Below are 11 crystals of space group P3m1 that contain silver, each with its elastic constant C44, elastic constant C11 and mean nearest-neighbour distance as calculated with PET-OMat-S in UPET.

```
crystal,C44 (GPa),C11 (GPa),mean nearest-neighbour distance (Å)
Co5Ni4Ag,55,303.51,2.4644
Co10NiAg,58,299.50,2.4573
Co2CuAg,38,239.43,2.5018
Al3NiAg,61,190.35,2.4921
InNi3AgBi,21,153.24,2.6452
CuAg,27,152.40,2.6260
AlCu7Ag8,30,146.33,2.6742
Ga2Cu3Ag,21,126.95,2.6185
GaCuAg,21,114.32,2.6439
In5Ni2Ag2Bi,14,87.73,2.7958
InAgAu4Sn6,14,68.64,2.8666
```

Crystals with a larger mean nearest-neighbour distance mostly have a lower elastic constant C11. InNi3AgBi and Ga2Cu3Ag go against this. InNi3AgBi has the larger mean nearest-neighbour distance, 2.6452 Å to 2.6185 Å, while its elastic constant C11 of 153.24 GPa is higher than the 126.95 GPa of Ga2Cu3Ag. The mean nearest-neighbour distance ranges from 2.4573 Å for Co10NiAg up to 2.8666 Å for InAgAu4Sn6.